Data for crystals that contain silver: mean nearest-neighbour distance and density

The 8 crystals that contain silver below are listed with their mean nearest-neighbour distance and density, computed by PBE in the unnamed code. The mean atomic mass is not a calculated result. It follows from the chemical formula.

| crystal | structure | mean atomic mass (u) | mean nearest-neighbour distance (Å) | density (g/cm³) |
|---|---|---|---|---|
| LaAgSO | P4/nmm | 73.7 | 2.5394 | 6.432 |
| InAgHg2Se4 | Cm | 117.5 | 2.6476 | 6.527 |
| Ag2Te | antifluorite | 114.4 | 2.9180 | 7.452 |
| KLuAg8Sb4 | C2/m | 111.7 | 2.8961 | 8.120 |
| K2AgF4 | C2/m | 37.4 | 2.3414 | 3.479 |
| NaAgO | P-42m | 49.0 | 2.1084 | 4.132 |
| Mg12In2CdAg | I4/mmm | 46.3 | 3.1082 | 3.490 |
| CrAgO2 | C2/m | 48.0 | 2.0333 | 6.564 |

Extremes of density: maximum 8.120 g/cm³ (KLuAg8Sb4), minimum 3.479 g/cm³ (K2AgF4). Crystals with a higher density tend to have a higher mean atomic mass. An exception is KLuAg8Sb4: its density is higher than that of InAgHg2Se4 (8.120 g/cm³ against 6.527 g/cm³), yet its mean atomic mass is lower (111.7 u against 117.5 u). Volume per atom: 29.89 Å³ for InAgHg2Se4, 22.85 Å³ for KLuAg8Sb4. The larger space taken by each atom accounts for the lower density of InAgHg2Se4, despite its heavier atoms. The density of LaAgSO, 6.432 g/cm³, is close to that of InAgHg2Se4, 6.527 g/cm³. Their mean atomic mass differs markedly, 73.7 u against 117.5 u.